**Mean nearest-neighbour distance, net spin moment per atom and density for a set of crystals that contain iridium**

The following table contains the mean nearest-neighbour distance, net spin moment per atom and density of 6 crystals that contain iridium. All values are calculated, using PBEsol in the unnamed code.

| crystal | structure | mean nearest-neighbour distance (Å) | net moment per atom (μB) | density (g/cm³) |
|---|---|---|---|---|
| InFe3Ir4 | Pmmm | 2.58 | 1.53 | 15.5 |
| Mg4CoNiIr10B4 | P4/m | 2.28 | 0.13 | 14.5 |
| MnCoIr | Imma | 2.50 | 1.75 | 12.6 |
| Co3Ni2Ir | P-3m1 | 2.46 | 1.09 | 11.9 |
| Co6PdIr | Pmm2 | 2.45 | 1.30 | 11.7 |
| Na2IrO3 | C2/m | 2.11 | 0.16 | 7.0 |

The largest net spin moment per atom in the table belongs to MnCoIr, at 1.75 μB. The smallest belongs to Mg4CoNiIr10B4, at 0.13 μB. There is a general tendency for the mean nearest-neighbour distance to be larger in crystals whose net spin moment per atom is larger. Comparing MnCoIr with InFe3Ir4 gives a counterexample. The net spin moment per atom is larger for MnCoIr (1.75 μB against 1.53 μB), while the mean nearest-neighbour distance is smaller (2.50 Å against 2.58 Å).